Computed density of states near the Fermi level, net spin moment per atom and degree of spin polarisation near the Fermi level for crystals that contain tin

The table collects the calculated density of states near the Fermi level, net spin moment per atom and degree of spin polarisation near the Fermi level of 9 crystals that contain tin, obtained with PBEsol as implemented in FLEUR MaX-R8.1. Prior to these calculations, the structures were relaxed with PBE. The mean atomic mass is not a result of the calculations but follows directly from the chemical formula.

```
crystal,structure,DOS within 0.2 eV of the Fermi level (states/eV per atom),net moment per atom (μB),mean atomic mass (u),degree of spin polarisation (%)
Ti3Mn3Sn2,P-6m2,1.155,0.51,68,16.80
Mn3Co3Sn2,Amm2,1.116,1.41,72,36.71
ScMn5Sn2C2,I4/mmm,1.053,1.37,58,14.80
Ta3Mn3Sn2,P-6m2,0.900,0.66,118,15.22
Mn3SnC,Pm-3m,0.822,0.65,59,34.84
Co3Cu3Sn2,R-3m,0.698,0.39,76,44.63
Fe5NiGeSn,Amm2,0.697,1.45,66,17.33
Sr2RuSnO6,C2/m,0.499,0.20,49,99.53
Ba2RuSnO6,Fm-3m,0.475,0.22,59,86.20
```

The net spin moment per atom is largest for Fe5NiGeSn (1.45 μB) and smallest for Sr2RuSnO6 (0.20 μB). An inverse relation between degree of spin polarisation near the Fermi level and net spin moment per atom is seen: the crystals with a higher degree of spin polarisation near the Fermi level mostly show a smaller net spin moment per atom. Counter to the trend, Mn3Co3Sn2 shows a net spin moment per atom of 1.41 μB, which is larger than the 0.51 μB found for Ti3Mn3Sn2, even though Mn3Co3Sn2 has the higher degree of spin polarisation near the Fermi level (36.71 % against 16.80 %).